Calculated density of states near the Fermi level and degree of spin polarisation near the Fermi level of crystals that contain oxygen

Using VASP with LAK, density of states near the Fermi level and degree of spin polarisation near the Fermi level were computed for 10 crystals that contain oxygen, and these values make up the table below. The crystal structures used here had previously been relaxed with PBE. Mean atomic masses need no calculation of this kind, since they follow from the formula.

```
crystal,structure,mean atomic mass (u),DOS within 0.2 eV of the Fermi level (states/eV per atom),degree of spin polarisation (%)
Sr2VSbO6,P4/mmm,44.4,0.11,100.00
LaVSO2,P4/mmm,50.8,0.33,86.39
MnWO4,Cmmm,50.5,0.23,55.72
Ba2TiTaO6,P4/mmm,59.9,0.22,40.84
KTiTeO,Pmm2,57.6,0.18,52.61
VWO4,I-4m2,49.8,0.39,84.97
PrTiSO2,P4/mmm,50.6,0.80,68.01
Sr2TaVO6,P4/mmm,50.3,0.11,100.00
Sr2RhO4,I4/mmm,48.9,0.33,91.15
Sr2MnPtO6,P4/mmm,52.1,0.42,28.28
```

Both MnWO4 and Sr2TaVO6 have close values of mean atomic mass (50.5 u and 50.3 u), yet MnWO4 has a degree of spin polarisation near the Fermi level of 55.72 % and Sr2TaVO6 one of 100.00 %. Mean atomic mass and degree of spin polarisation near the Fermi level tend to move in opposite directions here, a higher mean atomic mass mostly coming with a lower degree of spin polarisation near the Fermi level. Against the tendency, LaVSO2 combines a higher mean atomic mass than MnWO4 (50.8 u against 50.5 u) with a degree of spin polarisation near the Fermi level that is higher (86.39 % against 55.72 %). Averaged over the 4 crystals that contain vanadium, the degree of spin polarisation near the Fermi level comes to 92.84 %, compared with 56.10 % for the rest.